# Computed density and mean nearest-neighbour distance of crystals that contain gallium

For this part of the report, 14 crystals that contain gallium were calculated with PET-OMat-S in UPET 0.3.1, and their density and mean nearest-neighbour distance are given in the table. Unlike the other columns, the mean atomic mass did not come from the calculations, since it follows from the formula alone.

```
crystal              density (g/cm³)  mean nearest-neighbour distance (Å)  mean atomic mass (u)
Sc4GaN5 (C2/m)                  4.72                                 2.22                 31.96
ScGa3O6 (Cm)                    5.24                                 1.93                 35.01
Ga2PN (P3m1)                    4.75                                 2.09                 46.11
GaBSbP3 (P3m1)                  4.09                                 2.21                 49.20
Al2GaInAsP3 (Cm)                3.70                                 2.42                 50.79
Ga8AsP7 (F-43m)                 4.16                                 2.39                 53.10
Al4Ga4As5P3 (Pm)                3.93                                 2.42                 53.40
GaCuSi (P4_2/mmc)               5.52                                 2.51                 53.78
RbGaS2 (C2/c)                   2.98                                 2.60                 54.83
Ga3InP4 (R3m)                   4.18                                 2.40                 55.99
AlGaIn2P4 (P-4m2)               3.98                                 2.45                 56.28
AlGaIn4As2P4 (C222)             4.52                                 2.51                 69.14
MnGaCu2Se4 (I-4)                5.25                                 2.43                 70.95
AlGa4Sb5 (Cm)                   5.05                                 2.69                 91.47
```

I found that a higher mean atomic mass usually went together with a larger mean nearest-neighbour distance. MnGaCu2Se4 and RbGaS2 went against this. With 70.95 u, MnGaCu2Se4 had a higher mean atomic mass than RbGaS2, which had 54.83 u. Even so, the mean nearest-neighbour distance of MnGaCu2Se4, 2.43 Å, was smaller than that of RbGaS2, 2.60 Å. The mean nearest-neighbour distance ranged from 1.93 Å for ScGa3O6 to 2.69 Å for AlGa4Sb5.